Crystals of four elements: computed degree of spin polarisation near the Fermi level, density of states near the Fermi level and net spin moment per atom

For 10 crystals of four elements, degree of spin polarisation near the Fermi level, density of states near the Fermi level and net spin moment per atom were calculated with PBEsol in VASP. The table sums up what came out. Mean atomic mass is listed for reference only. It comes from the formula, not from the calculations.

| crystal | structure | degree of spin polarisation (%) | DOS within 0.2 eV of the Fermi level (states/eV per atom) | net moment per atom (μB) | mean atomic mass (u) |
|---|---|---|---|---|---|
| Mn2CoNiSb2 | R3m | 97 | 0.4 | 1.2 | 79 |
| FeNiPdPt | P4/mmm | 59 | 0.9 | 1.1 | 104 |
| La2MnCoO6 | R-3 | 80 | 0.5 | 0.6 | 49 |
| TiMnSi2Pb2 | C2/m | 27 | 0.7 | 0.6 | 96 |
| FeCu2MoSb2 | P4mm | 48 | 1.1 | 0.4 | 87 |
| KMnCoAs2 | I-4m2 | 31 | 0.4 | 0.3 | 61 |
| K2OsBr3Cl3 | Fmm2 | 97 | 0.5 | 0.2 | 68 |
| TiVMn2B2 | Fmm2 | 9 | 0.8 | 0.1 | 38 |
| Ba2HfRuO6 | P4/mmm | 9 | 0.4 | 0.1 | 65 |
| Al3CoPtRu | P4mm | 5 | 0.3 | 0.0 | 73 |

The net spin moment per atom is largest for Mn2CoNiSb2, at 1.2 μB, and smallest for Al3CoPtRu, at 0.0 μB. In most cases a higher degree of spin polarisation near the Fermi level goes along with a larger net spin moment per atom. K2OsBr3Cl3 and TiMnSi2Pb2 are a case where it does not hold. K2OsBr3Cl3 has 97 % for degree of spin polarisation near the Fermi level and TiMnSi2Pb2 has 27 %, yet the net spin moment per atom of K2OsBr3Cl3 is smaller, at 0.2 μB against 0.6 μB.